## Results for point defects in crystals that contain selenium: defect formation energy and gap between filled and empty levels

The defect formation energy and gap between filled and empty levels shown here for 11 point defects in crystals that contain selenium come from PBE calculations run in GPAW.

| crystal | crystal structure | defect | defect formation energy (eV) | gap between filled and empty levels (eV) |
|---|---|---|---|---|
| PbSe | rock salt | F interstitial, cell of 33 atoms | −1.7 | 0.00 |
| Bi2SeO2 | I4/mmm | Cu interstitial, cell of 26 atoms | 1.5 | 0.00 |
| BiSbTe2Se | – | Sb vacancy, sheet, cell of 34 atoms | 2.4 | 0.00 |
| TlBiSe2 | R-3m | Bi interstitial, cell of 29 atoms | 2.1 | 0.00 |
| GeSeS | – | Se-on-S antisite, sheet, cell of 48 atoms | 0.0 | 0.12 |
| Pt2TeSe3 | – | Te-on-Se antisite (site 1 of 3), sheet, cell of 24 atoms | 0.0 | 0.39 |
| ZnCd2Se2S | Imm2 | Se-on-S antisite, cell of 30 atoms | 0.1 | 0.70 |
| MgZn2CdTe2Se2 | Cmm2 | Mg-on-Zn antisite, cell of 32 atoms | −1.0 | 0.98 |
| Ga2Se2S | P1 | S vacancy (site 2 of 2), cell of 29 atoms | 2.6 | 1.34 |
| Zn5Se2S3 | R3m | Se interstitial, cell of 31 atoms | 2.4 | 1.35 |
| Ga2SeS | – | S-on-Se antisite, sheet, cell of 32 atoms | −0.1 | 2.01 |

Defect formation energy ranges from −1.7 eV for the F interstitial in PbSe to 2.6 eV for the S vacancy in Ga2Se2S. Across the table, knowing the gap between filled and empty levels of a crystal says little about its defect formation energy. Of the crystals in the table, 3 contain bismuth. Their mean defect formation energy is 2.0 eV, while the remaining ones average 0.3 eV. Defect energies refer to neutral defects and to atoms exchanged with the pure elements.